This table holds calculated transverse speed of sound, volume per atom and elastic constant C13 for 15 crystals that contain tin. The method is PET-OMat-S, and the program is UPET.

| crystal | structure | transverse speed of sound (km/s) | volume per atom (Å³) | C13 (GPa) |
|---|---|---|---|---|
| Hf2NiPtSn2 | R3m | 2.5 | 20.38 | 83.1 |
| CdSnO2 | P4/mmm | 2.2 | 15.14 | 85.1 |
| V3Mn3Sn2 | P-6m2 | 2.6 | 14.53 | 61.2 |
| Co3GeSnS2 | R-3m | 3.0 | 14.81 | 64.7 |
| Cd4SnSe5 | I4/mmm | 2.0 | 24.50 | 33.7 |
| SnPbSe2 | P4/mmm | 1.8 | 28.98 | 13.3 |
| CoNiSn | P3m1 | 1.8 | 13.84 | 69.3 |
| Sn2PbTe2Se | P3m1 | 1.4 | 32.16 | 22.5 |
| ZrHfSn | P-62m | 2.3 | 22.79 | 88.2 |
| Zr5AuSn3 | P6_3/mcm | 2.6 | 22.02 | 58.7 |
| NiAgSn2 | P-3m1 | 1.8 | 20.45 | 55.9 |
| CoAgAu4Sn6 | P3m1 | 1.4 | 22.60 | 52.0 |
| PtSn3Se8 | R-3m | 1.8 | 27.19 | 16.9 |
| KLaSn2S6 | P4/mmm | 2.3 | 25.49 | 30.3 |
| LiSnBO4 | I-4 | 3.2 | 11.52 | 56.6 |

The elastic constant C13 is highest for ZrHfSn, at 88.2 GPa, and lowest for SnPbSe2, at 13.3 GPa. By and large, the crystals with the larger volume per atom are those with the lower elastic constant C13. ZrHfSn and LiSnBO4 break the pattern. The volume per atom of ZrHfSn is larger (22.79 Å³ against 11.52 Å³), but its elastic constant C13 is higher (88.2 GPa against 56.6 GPa). Volume per atom barely separates ZrHfSn from CoAgAu4Sn6 (22.79 Å³, 22.60 Å³). Elastic constant C13 does: 88.2 GPa against 52.0 GPa. The 4 crystals that contain selenium have a mean elastic constant C13 of 21.6 GPa. The others average 64.1 GPa.